# Crystals of space group I-42d, lattice parameter c, minimum direct gap, isotopically pure lattice thermal conductivity at 300 K and volume per atom

I calculated the lattice parameter c, minimum direct gap, isotopically pure lattice thermal conductivity at 300 K and volume per atom of 11 crystals of space group I-42d with r2SCAN in the unnamed code, and the table below lists the results.

```
crystal   c (Å)  minimum direct gap (eV)  lattice thermal conductivity at 300 K, single isotopes (W/(m K))  volume per atom (Å³)
BeGeAs2  10.849                     1.38                                                                48                19.776
GaAlP2   10.936                     1.91                                                                46                20.418
GaAlAs2  11.351                     1.80                                                                40                22.827
ZnBeS2   10.126                     3.56                                                                21                16.798
CdZnS2   11.116                     1.98                                                                11                22.263
CuBSe2    9.673                     1.72                                                                 8                16.896
MgCdSe2  12.093                     2.12                                                                 6                27.507
Cd2TeSe  12.679                     1.03                                                                 5                31.900
GaAgTe2  12.131                     0.74                                                                 2                30.699
GaAgSe2  10.998                     0.84                                                                 1                24.873
MgHgSe2  12.194                     1.21                                                                 1                27.823
```

The volume per atom and the isotopically pure lattice thermal conductivity at 300 K tend to move in opposite directions in this table, although a few rows break the pattern. GaAlAs2 and CuBSe2 do not fit the trend: volume per atom 22.827 Å³ against 16.896 Å³, yet isotopically pure lattice thermal conductivity at 300 K 40 W/(m K) against 8 W/(m K), so the isotopically pure lattice thermal conductivity at 300 K of GaAlAs2 is higher. Mean isotopically pure lattice thermal conductivity at 300 K: 4 W/(m K) over the 5 crystals that contain selenium, 28 W/(m K) over all others.